The table lists the density and density of states near the Fermi level of 7 crystals that contain zirconium, calculated with rev-vdW-DF2 in Quantum ESPRESSO.

```
crystal     structure  density (g/cm³)  DOS within 0.2 eV of the Fermi level (states/eV per atom)
ZrS2         P6_3/mmc              3.8                                                      0.248
ZrW2S6          P-3m1              6.3                                                      0.335
ZrGe2PbTe5       P3m1              6.5                                                      0.236
ZrWSnSe6         P3m1              6.7                                                      0.240
ZrMoTe4         P-6m2              6.9                                                      0.339
ZrWSe4           P2/m              7.4                                                      0.548
ZrWTe4           P2/m              8.0                                                      0.659
```

Crystals with a higher density mostly have a higher density of states near the Fermi level as well. Counterexample: ZrGe2PbTe5 and ZrS2. Density: 6.5 g/cm³ and 3.8 g/cm³. Density of states near the Fermi level: 0.236 states/eV per atom and 0.248 states/eV per atom. So ZrGe2PbTe5 has the higher density and yet the lower density of states near the Fermi level. ZrWSnSe6 and ZrW2S6 also depart from the tendency: the density of ZrWSnSe6, 6.7 g/cm³, is higher than that of ZrW2S6, 6.3 g/cm³, but the density of states near the Fermi level of ZrWSnSe6, 0.240 states/eV per atom, is lower than that of ZrW2S6, 0.335 states/eV per atom. Average density of the 4 crystals that contain tungsten: 7.1 g/cm³. Of the others: 5.7 g/cm³.